## A table of band gap and effective electron mass for crystals that contain oxygen

Here we look at 9 crystals that contain oxygen. For each one, the table gives the band gap and effective electron mass as calculated with r2SCAN using the unnamed plane-wave code. One detail to keep in mind is that the crystal structures were relaxed with PBEsol before these calculations were made.

```
crystal     structure  band gap (eV)  electron mass (mₑ)
Zr4GeO10         R-3m            2.8               3.861
Li7NbO6            R3            4.3               2.766
Zr4SiO10         R-3m            2.9               2.340
YNbO4            P2_1            3.0               1.553
ZrO2           P2_1/c            4.2               1.472
Sc5InO9            Cm            3.9               1.138
Ba3ZrHf2O9     P4/mmm            3.9               0.538
Ca3ZrHf2O9     P4/mmm            4.1               0.531
LuGaO3             Cm            2.3               0.333
```

Looking down the column, Zr4GeO10 has the largest effective electron mass in the table (3.861 mₑ), while LuGaO3 has the smallest (0.333 mₑ). Next, look at band gap against effective electron mass. Here the values do not follow any clear pattern.